### Calculated mean nearest-neighbour distance and density of crystals that contain strontium

Calculated mean nearest-neighbour distance and density for 14 crystals that contain strontium are given in the table. The calculations used PET-MAD-S 1.6 as implemented in UPET. For clarity, the mean atomic mass is derived from the formula and is not a calculated result.

| crystal | structure | mean nearest-neighbour distance (Å) | mean atomic mass (u) | density (g/cm³) |
|---|---|---|---|---|
| SrCaTi2O6 | I-42m | 2.06 | 31.94 | 4.598 |
| Sr2HfTiO6 | Fm-3m | 2.14 | 49.76 | 6.410 |
| Sr2SnO4 | I4/mmm | 2.15 | 51.14 | 5.713 |
| SrMoO3 | I4/mcm | 2.15 | 46.31 | 6.143 |
| Sr2PtTeO6 | I4/m | 2.17 | 59.39 | 7.296 |
| Sr2HN | R-3m | 2.65 | 47.56 | 3.989 |
| BaSr3Si8 | R32 | 2.69 | 52.07 | 3.636 |
| Ba3SrSi8 | R32 | 2.73 | 60.36 | 4.039 |
| SrSnS3 | R3m | 2.74 | 60.50 | 4.146 |
| SrBrF | P4/nmm | 2.75 | 62.17 | 4.678 |
| SrZrPI | R3m | 2.85 | 84.18 | 5.118 |
| SrSi | Cmcm | 2.88 | 57.85 | 3.462 |
| Sr2IBrCl2 | R3m | 3.04 | 75.49 | 3.639 |
| Sr2Si | Pnma | 3.21 | 67.78 | 3.375 |

At the upper end of the mean nearest-neighbour distance values is Sr2Si with 3.21 Å. At the lower end is SrCaTi2O6 with 2.06 Å. Crystals with a larger mean nearest-neighbour distance tend to have a higher mean atomic mass as well, although the trend is not strict.

An exception is SrSi: its mean nearest-neighbour distance (2.88 Å) is larger than that of SrSnS3 (2.74 Å), yet its mean atomic mass (57.85 u) is lower than that of SrSnS3 (60.50 u). For SrZrPI the mean nearest-neighbour distance is 2.85 Å, and for SrSi it is 2.88 Å, so the two are close. Their mean atomic masses, however, are 84.18 u and 57.85 u.